Crystals that contain manganese: net spin moments per atom

The table lists net spin moments per atom for 9 crystals that contain manganese, calculated with r2SCAN in VASP. The crystal structures were relaxed with PBE+U beforehand. Mean atomic masses are derived from the formulas, not from the calculations.

```json
[
  {"crystal": "Li2MnCoO3 (P2_12_12_1)", "net moment per atom (μB)": 0.29, "mean atomic mass (u)": 25.1},
  {"crystal": "Cs2MnNiF6 (R3m)", "net moment per atom (μB)": 0.20, "mean atomic mass (u)": 49.3},
  {"crystal": "RbMnAs3O9 (P-6c2)", "net moment per atom (μB)": 0.00, "mean atomic mass (u)": 36.4},
  {"crystal": "MnNi3GeO7 (P6_3)", "net moment per atom (μB)": 0.00, "mean atomic mass (u)": 34.6},
  {"crystal": "Mn3CdFe4O12 (C2/m)", "net moment per atom (μB)": 0.18, "mean atomic mass (u)": 34.6},
  {"crystal": "K6Mn2O5 (P4_2/mnm)", "net moment per atom (μB)": 0.00, "mean atomic mass (u)": 32.7},
  {"crystal": "MnZn2Fe3O8 (C2/m)", "net moment per atom (μB)": 0.07, "mean atomic mass (u)": 34.4},
  {"crystal": "Ba2MnAlF9 (P2_1)", "net moment per atom (μB)": 0.39, "mean atomic mass (u)": 40.6},
  {"crystal": "Sr2MnRuO6 (I4/m)", "net moment per atom (μB)": 0.10, "mean atomic mass (u)": 42.7}
]
```

Within this set, mean atomic mass does not follow net spin moment per atom in any clear way.